Lattice parameter a and maximum atomic spin moment of crystals of space group P4/nmm that contain oxygen

Here are the calculated lattice parameter a and maximum atomic spin moment of 16 crystals of space group P4/nmm that contain oxygen. Method: PBEsol, run in VASP.

| crystal | a (Å) | max. spin moment of an atom (μB) |
|---|---|---|
| KCoO2 | 5.304 | 2.53 |
| CaCeSbO | 4.371 | 0.76 |
| LaCrAsO | 4.057 | 2.19 |
| NdIO | 4.004 | 2.87 |
| PrClO | 3.986 | 1.90 |
| NdBrO | 3.976 | 2.86 |
| LaFeAsO | 3.970 | 0.00 |
| NdClO | 3.957 | 2.86 |
| CeMnSbO | 3.954 | 2.18 |
| NdInSO | 3.939 | 2.75 |
| SmClO | 3.921 | 5.03 |
| Sr2FeClO3 | 3.879 | 3.49 |
| CeMnAsO | 3.833 | 1.81 |
| NdFePO | 3.816 | 2.80 |
| KCeTiO4 | 3.812 | 0.68 |
| CeFePO | 3.812 | 0.34 |

In this set, the maximum atomic spin moment does not follow the lattice parameter a in any clear way. Not all of these crystals may be possible to make. Some are known only from calculations.